# Tabulated minimum direct gap, effective electron mass and effective hole mass of crystals of four elements

Calculations with revTPSS, carried out in VASP, provide the minimum direct gap, effective electron mass and effective hole mass of the 8 crystals of four elements listed below. All crystal structures had been relaxed with LDA before the present calculations were made.

```
crystal,structure,minimum direct gap (eV),electron mass (mₑ),hole mass (mₑ)
ZnCdHgSe3,Imm2,0.380,0.044,0.110
ZnCdHgTe3,Imm2,0.586,0.053,0.121
ZrTiGe2O6,I4mm,2.478,0.414,0.593
ZrTiGe2O6,P4mm,2.386,0.418,0.606
BaZr2PbO6,Pm,3.584,0.681,0.663
Lu2GaBiO6,P-6m2,2.931,0.555,0.909
Lu2AlGaO6,P-6m2,3.311,0.384,1.136
Mg2SiGeN4,P2_1,3.745,0.299,1.587
```

At 1.587 mₑ, the effective hole mass of Mg2SiGeN4 is the largest in this set. That of ZnCdHgSe3, at 0.110 mₑ, is the smallest. As a rule, though not without exceptions, the crystals with the larger effective hole mass are also those with the larger minimum direct gap. The tendency is not followed by ZrTiGe2O6 (P4mm) and ZrTiGe2O6 (I4mm). Here ZrTiGe2O6 (P4mm) has the larger effective hole mass, 0.606 mₑ compared with 0.593 mₑ, while its minimum direct gap of 2.386 eV is smaller than the value of 2.478 eV for ZrTiGe2O6 (I4mm).